Here is a table of 8 crystals that contain lanthanum with their band gap, mean nearest-neighbour distance, density and formation energy, all calculated with PBEsol in ABINIT.

```
crystal           band gap (eV)  mean nearest-neighbour distance (Å)  density (g/cm³)  formation energy (eV/atom)
LaAlO3 (Imma)              3.75                                2.008            6.603                     -3.4201
La2MoO6 (P-31m)            1.76                                2.038            6.026                     -2.6564
LaScAl2O6 (Imm2)           3.75                                1.956            5.449                     -3.3215
LaAlO3 (P3m1)              2.35                                2.046            5.479                     -2.8170
LaLuAl2O6 (Imm2)           4.40                                1.971            7.429                     -3.3674
La3InN (Pm-3m)             0.00                                2.741            6.979                     -0.9464
LaH3O3 (P6_3/m)            3.72                                1.194            4.577                     -2.0123
LaAgSb2 (P4/nmm)           0.00                                3.005            7.963                     -0.7755
```

On the whole, the mean nearest-neighbour distance goes down as the band gap goes up: where the band gap is larger, the mean nearest-neighbour distance is usually smaller. LaLuAl2O6 and LaH3O3 are a case where the trend breaks. Although LaLuAl2O6 has the larger band gap, at 4.40 eV versus 3.72 eV, its mean nearest-neighbour distance is larger, at 1.971 Å versus 1.194 Å. Compare LaAlO3 (Imma) with LaH3O3: the band gap is 3.75 eV versus 3.72 eV, nearly equal, but the mean nearest-neighbour distance is 2.008 Å versus 1.194 Å. Looking at the mean nearest-neighbour distance, the range runs from 1.194 Å for LaH3O3 up to 3.005 Å for LaAgSb2.